## Crystals of three elements: net spin moment per atom and mean nearest-neighbour distance

The table lists the net spin moment per atom and mean nearest-neighbour distance of 7 crystals of three elements, all calculated with AM05+U in VASP 6.6.1.

| crystal | net moment per atom (μB) | mean nearest-neighbour distance (Å) |
|---|---|---|
| MgMnS2 (P-4m2) | 0.0 | 2.45 |
| MgMnSe2 (P-4m2) | 0.0 | 2.57 |
| MgMnTe2 (P-4m2) | 0.0 | 2.78 |
| Sr3NiO4 (Pm-3m) | 0.2 | 2.49 |
| NiHgF3 (cubic perovskite) | 0.4 | 2.17 |
| Co3InN (Pm-3m) | 0.5 | 2.05 |
| GdYN2 (P-6m2) | 1.8 | 2.32 |

Of the crystals in the table, 3 contain magnesium. Their mean net spin moment per atom is 0.0 μB, against 0.7 μB for the remainder. The mean nearest-neighbour distance and the net spin moment per atom mostly move in opposite directions in this table. Sr3NiO4 and MgMnS2 run against this trend: Sr3NiO4 has the larger mean nearest-neighbour distance (2.49 Å against 2.45 Å), yet its net spin moment per atom is larger, 0.2 μB against 0.0 μB.